Computed Debye temperature and volume per atom for crystals of three elements

Here are the Debye temperature and volume per atom I calculated for 18 crystals of three elements, using SevenNet-0 as implemented in SevenNet 0.13.0.

| crystal | elastic Debye temperature (K) | volume per atom (Å³) |
|---|---|---|
| GaIn3Sb4 (P-43m) | 156.32 | 34.9 |
| In4BiAs3 (P-43m) | 157.80 | 32.2 |
| In2PTe (R-3m) | 214.50 | 26.0 |
| In8Ni3Ag (P422) | 130.82 | 20.2 |
| Zr2Hf2C (P4/mmm) | 250.24 | 19.3 |
| NiPdSn2 (P-3m1) | 178.53 | 19.3 |
| CoCu2S4 (Imma) | 306.81 | 16.0 |
| Cr2PtW (Ama2) | 236.44 | 14.0 |
| InCu4Pd (F-43m) | 235.29 | 13.9 |
| Ni8Si3Ge5 (Pm) | 300.19 | 13.1 |
| Zr2SiN4 (Cc) | 526.20 | 12.3 |
| Zr3HfN4 (C2/m) | 489.07 | 12.2 |
| Hf2CN (P4/mmm) | 454.25 | 12.1 |
| Ga2SiO5 (Pnma) | 542.25 | 11.7 |
| CaRuO3 (Cmcm) | 467.09 | 11.5 |
| Si7PbC8 (P3m1) | 696.24 | 11.4 |
| Mg3HgO4 (P2/m) | 405.01 | 11.1 |
| TiGeO4 (Cmmm) | 704.82 | 10.3 |

The volume per atom and the Debye temperature broadly run against each other here, so that a larger volume per atom usually comes with a lower Debye temperature. An example that does not follow the pattern is Zr2SiN4, whose volume per atom of 12.3 Å³ exceeds the 11.1 Å³ of Mg3HgO4, while the Debye temperature of Zr2SiN4 (526.20 K) is higher than that of Mg3HgO4 (405.01 K).